We calculated the change in volume per atom, maximum gap near the Fermi level and distance to the site's neighbours of 14 point defects in crystals that contain sulfur with PBE, running the calculations in VASP. The table gathers the results.

| crystal | crystal structure | defect | change in volume (%) | max. gap near the Fermi level (eV) | mean distance to neighbours (Å) |
|---|---|---|---|---|---|
| MgCdS2 | R3m | Se-doped, cell of 28 atoms | 1.0 | 1.8 | 2.6241 |
| BaPbSeS | R3m | Ca-doped, cell of 28 atoms | −1.6 | 1.7 | 2.9975 |
| La2PbS4 | I-42d | Sb-doped, cell of 28 atoms | 1.0 | 1.2 | 3.1217 |
| Zn3Se2S | P6_3mc | 8.33% I | 3.3 | 1.1 | 2.8502 |
| BaPt2S3 | P4_12_12 | Sr-doped, cell of 24 atoms | −1.0 | 1.0 | 3.4116 |
| AlGaCu2S4 | I-4 | Hg-doped, cell of 32 atoms | 2.2 | 1.0 | 2.5287 |
| S | P3_121 | Bi-doped, cell of 27 atoms | 3.3 | 0.9 | 2.5677 |
| HfSn3S8 | R-3m | In-doped, cell of 24 atoms | 0.3 | 0.7 | 2.6604 |
| ZnHgS2 | Cm | Al-doped, cell of 36 atoms | −0.3 | 0.6 | 2.3400 |
| Pb2SeS | R-3m | I-doped, cell of 28 atoms | 2.1 | 0.6 | 3.3513 |
| ZnCd5Se5S | Pm | 10% Al | −0.6 | 0.5 | 2.4652 |
| GeSnTeS | R3m | N-doped, cell of 28 atoms | −3.6 | 0.5 | 2.8034 |
| Pb6SeS5 | C2/m | 5.56% Bi | −0.1 | 0.5 | 2.9090 |
| TlPt2S3 | P-3m1 | Cd-doped, cell of 36 atoms | −4.8 | 0.4 | 2.9713 |

For distance to the site's neighbours and change in volume per atom, this table shows no clear relation. The 4 crystals that contain lead have a mean distance to the site's neighbours of 3.0949 Å. For the others the mean is 2.7223 Å. Of all the crystals listed, Sr-doped BaPt2S3 has the largest distance to the site's neighbours and Al-doped ZnHgS2 the smallest distance to the site's neighbours, with 3.4116 Å and 2.3400 Å.